Sheets that contain selenium: work function and density of states near the Fermi level

The following table contains calculated values of work function and density of states near the Fermi level for 9 sheets that contain selenium. The calculations were carried out in Quantum ESPRESSO 7.5 with PBE. The crystal structures used here had been relaxed beforehand with a different method, PBEsol.

| crystal | work function (eV) | DOS within 0.2 eV of the Fermi level (states/eV per atom) |
|---|---|---|
| WSeC | 4.015 | 0.31 |
| PtWSe2S2 | 5.044 | 0.50 |
| NbNiSe4 | 5.029 | 0.38 |
| HfWSe4 | 4.805 | 0.54 |
| ZrSnSe4 | 5.816 | 0.20 |
| HfNbSe4 | 4.984 | 0.41 |
| ReTeSe | 4.034 | 0.29 |
| Ga2Te2Se | 4.999 | 0.38 |
| NbSe2 | 5.494 | 0.88 |

If the work function and the density of states near the Fermi level of the crystals are compared, no clear pattern is found.